# Crystals of space group Pmn2_1: formation energy, density of states near the Fermi level, density and volume per atom

For 12 crystals of space group Pmn2_1, we collect here the formation energy, density of states near the Fermi level, density and volume per atom as obtained from LDA calculations carried out in GPAW.

| crystal | formation energy (eV/atom) | DOS within 0.2 eV of the Fermi level (states/eV per atom) | density (g/cm³) | volume per atom (Å³) |
|---|---|---|---|---|
| GeSn2C | 0.55 | 0.087 | 6.5 | 20.68 |
| Si2GeC | 0.16 | 0.132 | 4.0 | 14.48 |
| GePb2C | 0.95 | 0.140 | 8.9 | 23.37 |
| NiIrSiGe | -0.52 | 0.178 | 10.8 | 13.48 |
| Pt2SiGe | -0.61 | 0.229 | 13.4 | 15.24 |
| Pd2GeSn | -0.54 | 0.230 | 9.9 | 16.90 |
| NiPtSiGe | -0.52 | 0.258 | 10.7 | 13.78 |
| NiPdSiGe | -0.48 | 0.260 | 8.1 | 13.57 |
| CoPdSiGe | -0.49 | 0.323 | 8.3 | 13.32 |
| HfVSi2 | -0.65 | 0.641 | 8.2 | 14.49 |
| CoIrSiGe | -0.48 | 0.654 | 11.0 | 13.27 |
| ZrVSi2 | -0.70 | 0.657 | 5.6 | 14.75 |

Knowing the volume per atom of a crystal in this set says little about its density. Density follows directly from two quantities: the mean atomic mass and the volume per atom. Dividing the first, in u, by the second, in Å³, and multiplying by 1.6605 yields g/cm³.